Listed below are ionisation energy and minimum direct gap for 18 films with (100) faces. None of the values is measured, since all come from HSE06 calculations in the unnamed code.

| crystal | crystal structure | film | ionisation energy (eV) | minimum direct gap (eV) |
|---|---|---|---|---|
| SrCu2SiS4(100) | I-42m | 12.3 Å | 5.60 | 2.61 |
| Sn2Te5(100) | C2/m | 17.5 Å | 4.95 | 1.26 |
| ZnGeO3(100) | Pnma | 10.1 Å | 7.65 | 3.42 |
| Ga2O3(100) | Pbcn | 3.7 Å | 7.57 | 3.62 |
| Zn4BeTe2Se3(100) | Imm2 | 6.1 Å | 5.79 | 2.53 |
| Mg2CdSeS2(100) | Cmc2_1 | 12.3 Å | 6.81 | 3.56 |
| In2CuAgTe2Se2(100) | C2 | 12.2 Å | 5.49 | 1.36 |
| Cd3Hg2SeS4(100) | I-4m2 | 4.2 Å | 6.02 | 2.29 |
| Mg2Zn2HgSe5(100) | I-4m2 | 4.1 Å | 6.11 | 2.69 |
| Ag2GeTeS2(100) | Imm2 | 8.3 Å | 6.05 | 2.02 |
| Bi2SO2(100) | Pnnm | 5.7 Å | 5.77 | 2.30 |
| Mg2AlAgS4(100) | I-42m | 5.7 Å | 6.77 | 2.65 |
| TeO2(100) | P2_12_12_1 | 8.6 Å | 7.41 | 3.79 |
| Mg2ZnSe2S(100) | Cmc2_1 | 18.5 Å | 6.69 | 3.58 |
| ZnP2(100) | Pna2_1 | 18.4 Å | 5.38 | 2.38 |
| Ag3PSe4(100) | Pmn2_1 | 11.8 Å | 5.95 | 2.12 |
| CdAg2SiS4(100) | I-42m | 11.0 Å | 6.72 | 2.11 |
| AgSbS(100) | Pnma | 12.3 Å | 5.16 | 1.40 |

In most cases, a larger minimum direct gap goes with a higher ionisation energy. SrCu2SiS4(100) runs against this tendency when compared with CdAg2SiS4(100). Its minimum direct gap is larger, with 2.61 eV as opposed to 2.11 eV. Its ionisation energy, however, is lower, with 5.60 eV as opposed to 6.72 eV. Another exception involves ZnP2(100) and Ag2GeTeS2(100). Here ZnP2(100) has a larger minimum direct gap, 2.38 eV versus 2.02 eV. Its ionisation energy of 5.38 eV is still lower than the 6.05 eV of Ag2GeTeS2(100).